For 7 films with (001) faces that contain boron, the surface energy and density of states near the Fermi level below were computed with PBEsol using Quantum ESPRESSO.

```
crystal       crystal structure    film  surface energy (J/m²)  DOS within 0.2 eV of the Fermi level (states/eV per atom)
TiB(001)                   Pnma   4.5 Å                    3.3                                                      1.007
MnB(001)                   Pnma   6.1 Å                    3.7                                                      0.756
Ta2B(001)                  Pbcn   8.4 Å                    3.4                                                      0.717
Fe2MoB4(001)               Immm   6.3 Å                    2.8                                                      0.569
AlMoB(001)                 Cmcm  10.8 Å                    3.1                                                      0.412
Co2MoB4(001)               Immm  18.5 Å                    2.7                                                      0.343
NiB(001)                   Cmcm   5.9 Å                    2.8                                                      0.320
```

- The highest density of states near the Fermi level belongs to TiB(001) (1.007 states/eV per atom), the lowest to NiB(001) (0.320 states/eV per atom).
- In most pairs of crystals, the one with the higher density of states near the Fermi level also has the higher surface energy.
- The trend fails for TiB(001) against MnB(001). With the higher density of states near the Fermi level (1.007 states/eV per atom against 0.756 states/eV per atom), TiB(001) has the lower surface energy (3.3 J/m² against 3.7 J/m²).